## Point defects in crystals that contain boron and their calculated distance to the site's neighbours, change in volume per atom and density of states near the Fermi level

Each of the 9 point defects in crystals that contain boron in the table was calculated with r2SCAN in VASP 6.6.1, and the rows give the resulting distance to the site's neighbours, change in volume per atom and density of states near the Fermi level.

```
crystal,crystal structure,defect,mean distance to neighbours (Å),change in volume (%),DOS within 0.4 eV of the Fermi level (states/eV per atom)
LaB6,Pm-3m,"Ca-doped, cell of 56 atoms",3.045,-0.145,0.126
ZrBeB,P-6m2,"Sc-doped, cell of 24 atoms",2.651,0.164,0.399
LuOs3B2,P6/mmm,"P-doped, cell of 36 atoms",2.301,1.739,0.529
Mn2B,I4/mcm,"S-doped, cell of 24 atoms",2.209,2.739,1.033
ReB2,P6_3/mmc,25% P,2.003,12.376,0.309
FeB4,Pnnm,6.25% C,1.892,-0.514,0.310
LaB12,Fm-3m,2.08% N,1.759,-0.908,0.093
MgTiB4,P6/mmm,25% C,1.693,-4.438,0.241
WB2,P6_3/mmc,3.12% C,1.685,-0.248,0.282
```

Of all crystals in the table, S-doped Mn2B has the highest density of states near the Fermi level, at 1.033 states/eV per atom, and LaB12 with 2.08% N the lowest, at 0.093 states/eV per atom. As a rule, where the density of states near the Fermi level is higher, the change in volume per atom is larger too.

Sc-doped ZrBeB and ReB2 with 25% P go against this tendency: Sc-doped ZrBeB has the higher density of states near the Fermi level (0.399 states/eV per atom against 0.309 states/eV per atom), yet its change in volume per atom is smaller, 0.164 % against 12.376 %. The comparison of FeB4 with 6.25% C with Ca-doped LaB6 shows yet another exception of the same kind. With 0.310 states/eV per atom, FeB4 with 6.25% C has the higher density of states near the Fermi level (against 0.126 states/eV per atom for Ca-doped LaB6), and still its change in volume per atom, -0.514 %, is smaller than the -0.145 % obtained for Ca-doped LaB6. Although ReB2 with 25% P (0.309 states/eV per atom) and FeB4 with 6.25% C (0.310 states/eV per atom) hardly differ in density of states near the Fermi level, the change in volume per atom is 12.376 % for the first and -0.514 % for the second.